**Table of lattice parameter c and volume per atom for crystals of the CdI2 type**

Below are the lattice parameter c and volume per atom of 7 crystals of the CdI2 type. Each value was computed with PBEsol in VASP.

| crystal | c (Å) | volume per atom (Å³) |
|---|---|---|
| VMn2 | 6.22 | 11.3 |
| Ge2O | 5.78 | 14.1 |
| Mg2Co | 6.75 | 16.5 |
| Nb2Mo | 2.83 | 16.6 |
| Ti2Se | 5.54 | 17.2 |
| In2F | 6.68 | 20.0 |
| VTe2 | 6.47 | 23.6 |

Knowing the lattice parameter c of a crystal in this table does not allow a useful estimate of its volume per atom. No crystal in the table exceeds the lattice parameter c of Mg2Co, which is 6.75 Å, and none falls below that of Nb2Mo, which is 2.83 Å.